Calculated values of defect formation energy, maximum shift of a host atom, outward shift of the neighbours and gap between filled and empty levels across point defects in crystals that contain arsenic

For 11 point defects in crystals that contain arsenic, we calculated the defect formation energy, maximum shift of a host atom, outward shift of the neighbours and gap between filled and empty levels with PBEsol, using VASP, and the results are collected in the table below.

```
crystal,crystal structure,defect,defect formation energy (eV),max. shift of a host atom (Å),mean outward shift of neighbours (Å),gap between filled and empty levels (eV)
AlGaAsP,Pmm2,"As-on-P antisite, cell of 32 atoms",0.22,0.1,0.066,1.13
Ca2Mg4Bi3As,P3m1,"Bi vacancy (site 3 of 3), cell of 29 atoms",2.67,0.4,-0.118,0.00
Al2AsP,R3m,"P-on-Al antisite (next to 3 As and 1 P), cell of 28 atoms",2.68,0.1,0.043,0.06
AlInAs2,P-4m2,"Al-on-In antisite, cell of 32 atoms",-0.47,0.1,-0.136,0.70
AlIn3SbAs3,R3m,"As-on-In antisite, cell of 32 atoms",1.34,0.2,-0.034,0.24
Al2Ga3As3P2,R3m,"As-on-P antisite (next to 3 Al and 1 Ga), cell of 30 atoms",0.23,0.1,0.062,0.94
GaB2Sb2As,Imm2,"B-on-Ga antisite, cell of 30 atoms",1.14,0.2,-0.233,0.53
Ga5As3P2,Imm2,"As-on-P antisite, cell of 30 atoms",0.18,0.1,0.066,0.88
AlGaInAs3,Imm2,"Al-on-Ga antisite, cell of 30 atoms",-0.26,0.0,0.001,0.57
Al2Ga2InAs5,R3m,"As vacancy (next to 1 Al and 3 In), cell of 29 atoms",1.94,0.6,-0.377,0.00
GaAl3As4,R3m,"As vacancy (site 2 of 4), −2% biaxial strain in the (0001) plane, cell of 31 atoms",3.49,0.4,-0.248,0.00
```

Of the entries, 4 crystals contain phosphorus, and their mean gap between filled and empty levels is 0.75 eV, whereas the remaining crystals average 0.29 eV. As a rule, though not without exceptions, a larger gap between filled and empty levels goes along with a lower defect formation energy in this set. Compare the As-on-P antisite in AlGaAsP with the Al-on-In antisite in AlInAs2. The gap between filled and empty levels is larger for the As-on-P antisite in AlGaAsP (1.13 eV against 0.70 eV), but the defect formation energy of the As-on-P antisite in AlGaAsP is higher (0.22 eV against −0.47 eV). Each defect is taken as neutral, and its energy refers to exchange of atoms with the pure elements.